# Calculated density and volume per atom: crystals of three elements

In SevenNet, we ran SevenNet-l3i5 calculations on 11 crystals of three elements. The table holds the resulting density and volume per atom. The mean atomic mass in the table is not a result of the calculations. It follows directly from the chemical formula.

```
crystal,density (g/cm³),volume per atom (Å³),mean atomic mass (u)
LiRh2Sn (Heusler),9.18,15.0,82.87
ScRh3B (Pm-3m),8.58,14.1,72.90
PbAsO3 (Fm-3m),8.51,12.9,66.02
TiNiGe2 (Pmn2_1),7.11,14.7,62.95
V6AlSn (Pm-3),6.38,14.7,56.42
GeSnTe2 (R-3m),6.17,30.0,111.63
ZrGe3O8 (Amm2),5.45,11.1,36.43
MgGa2O4 (I4/mmm),4.91,11.0,32.54
ScGaN2 (Pmc2_1),4.49,13.2,35.67
AlB5N6 (P3m1),3.40,6.7,13.76
MgN2O6 (Pa-3),2.17,12.6,16.48
```

The volume per atom ranges from 6.7 Å³ for AlB5N6 to 30.0 Å³ for GeSnTe2. As a tendency, a crystal with a higher mean atomic mass also has a larger volume per atom.

Not every pair fits. Take PbAsO3 (mean atomic mass 66.02 u, volume per atom 12.9 Å³) and V6AlSn (mean atomic mass 56.42 u, volume per atom 14.7 Å³): PbAsO3 has the higher mean atomic mass, yet its volume per atom is smaller. If you split the table into the 3 crystals that contain tin and the rest, the mean volume per atom is 19.9 Å³ for the first group and 12.0 Å³ for the second.